Calculated minimum direct gaps of crystals that contain lead

The table below lists the minimum direct gaps of 9 crystals that contain lead, calculated with MS2 in GPAW. Prior to these calculations, all structures were relaxed with PBEsol. The mean atomic mass is obtained from the composition and does not depend on the calculations.

| crystal | minimum direct gap (eV) | mean atomic mass (u) |
|---|---|---|
| HfTiPb2O6 (Pmm2) | 2.581 | 73.7 |
| TlPbBr3 (cubic perovskite) | 1.542 | 130.3 |
| CsPbI3 (cubic perovskite) | 1.240 | 144.2 |
| CsPbCl3 (cubic perovskite) | 2.047 | 89.3 |
| HfPbO3 (cubic perovskite) | 2.451 | 86.7 |
| CsPbF3 (cubic perovskite) | 2.637 | 79.4 |
| Cs2CdPbCl6 (Fm-3m) | 3.563 | 79.8 |
| Ga2PbO4 (Ama2) | 3.596 | 58.7 |
| CsPbBr3 (cubic perovskite) | 1.607 | 116.0 |

A higher mean atomic mass mostly goes together with a smaller minimum direct gap in this table. The tendency does not hold for Cs2CdPbCl6 and HfTiPb2O6: with 79.8 u the mean atomic mass of Cs2CdPbCl6 is higher than the 73.7 u of HfTiPb2O6, while the minimum direct gap of Cs2CdPbCl6, 3.563 eV, is larger than that of HfTiPb2O6, 2.581 eV. No crystal in the table exceeds the minimum direct gap of Ga2PbO4, which is 3.596 eV, and none falls below that of CsPbI3, which is 1.240 eV. Descending one group of the periodic table gives the series CsPbF3 2.637 eV, CsPbCl3 2.047 eV, CsPbBr3 1.607 eV, CsPbI3 1.240 eV. The minimum direct gap decreases steadily along it. Dividing the table into the 3 crystals that contain oxygen and the remainder gives mean minimum direct gaps of 2.876 eV and 2.106 eV, respectively.